The table below holds the surface energy and mean nearest-neighbour distance of 14 films with (001) faces, obtained from MACE-MPA-0+D3(BJ) calculations performed in MACE 0.3.16.

| crystal | crystal structure | film | surface energy (J/m²) | mean nearest-neighbour distance (Å) |
|---|---|---|---|---|
| Na4IrO4(001) | I4/m | 4.7 Å | 0.754 | 2.074 |
| TiO2(001) | P2_1/c | 10.0 Å | 0.973 | 1.852 |
| LuVO4(001) | I4_1/a | 11.0 Å | 0.999 | 1.835 |
| YTaO4(001) | P2_1/c | 3.8 Å | 1.116 | 1.955 |
| YN(001) | rock salt | 12.1 Å | 1.520 | 2.386 |
| TaInO4(001) | P2/c | 7.8 Å | 1.560 | 1.952 |
| GeSnO4(001) | P2_1/c | 10.3 Å | 1.604 | 1.896 |
| AlN(001) | rock salt | 4.0 Å | 1.856 | 2.007 |
| MgTiN2(001) | Pnma | 3.6 Å | 1.940 | 1.906 |
| LiMgN(001) | Pnma | 10.0 Å | 2.223 | 2.020 |
| YNbO4(001) | P2_1 | 5.3 Å | 2.240 | 2.043 |
| TaAs2(001) | C2/m | 6.7 Å | 2.347 | 2.578 |
| W2MoSi6(001) | C222 | 6.6 Å | 2.550 | 2.551 |
| SiO2(001) | rutile | 6.7 Å | 3.114 | 1.715 |

No consistent trend connects the surface energy with the mean nearest-neighbour distance here. With 3.114 J/m², SiO2(001) shows the highest surface energy. Na4IrO4(001) shows the lowest, with 0.754 J/m².